Mean nearest-neighbour distance, density of states near the Fermi level and work function across a set of films with (11-20) faces that contain carbon

The table lists 20 films with (11-20) faces that contain carbon together with their mean nearest-neighbour distance, density of states near the Fermi level and work function, as calculated with r2SCAN in VASP 6.6.1.

\begin{tabular}{lrrrrr}
\hline
crystal & crystal structure & film & mean nearest-neighbour distance (Å) & DOS within 0.2 eV of the Fermi level (states/eV per atom) & work function (eV) \\
\hline
TaNbC2(11-20) & R-3m & 7.9 Å & 2.14 & 0.4 & 3.82 \\
ZrHf2CN(11-20) & R3m & 4.9 Å & 2.11 & 0.8 & 3.44 \\
Hf2CN(11-20) & R-3m & 8.1 Å & 2.18 & 0.3 & 3.17 \\
WMoC2(11-20) & P-6m2 & 8.7 Å & 2.13 & 0.4 & 4.50 \\
TaNbCN(11-20) & P3m1 & 9.0 Å & 2.12 & 0.5 & 4.23 \\
GePb3C2(11-20) & P3m1 & 7.8 Å & 2.31 & 0.3 & 4.20 \\
SnC(11-20) & R-3m & 5.3 Å & 1.79 & 0.3 & 3.95 \\
Nb2PC(11-20) & P6\_3/mmc & 6.5 Å & 2.23 & 0.5 & 4.16 \\
TaSi2C3(11-20) & P3m1 & 5.6 Å & 1.76 & 0.4 & 4.40 \\
Ta2CN(11-20) & P3m1 & 9.7 Å & 2.03 & 0.4 & 3.86 \\
HfTaC2(11-20) & R-3m & 8.0 Å & 2.17 & 0.3 & 3.64 \\
HfWC(11-20) & P3m1 & 6.2 Å & 2.10 & 0.6 & 3.41 \\
MoSiC2(11-20) & R3m & 6.2 Å & 1.87 & 0.2 & 4.59 \\
ZrVC2(11-20) & R-3m & 4.7 Å & 2.08 & 0.5 & 3.82 \\
Nb2C(11-20) & CdI2 type & 6.2 Å & 2.11 & 0.8 & 3.27 \\
TiNbC2(11-20) & R-3m & 6.2 Å & 2.07 & 0.6 & 3.79 \\
ZrNbC2(11-20) & R-3m & 4.8 Å & 2.20 & 0.5 & 3.66 \\
Si2GeSnC2(11-20) & P3m1 & 5.2 Å & 1.95 & 0.3 & 4.78 \\
TiTaC(11-20) & P3m1 & 4.6 Å & 2.05 & 0.8 & 3.59 \\
SrHfB2C2(11-20) & P-3m1 & 4.4 Å & 1.96 & 0.5 & 2.49 \\
\hline
\end{tabular}

None of the other crystals reaches the mean nearest-neighbour distance of GePb3C2(11-20), which is 2.31 Å, and none goes below that of TaSi2C3(11-20), which is 1.76 Å. Knowing the work function of a crystal in this table tells us little about its mean nearest-neighbour distance.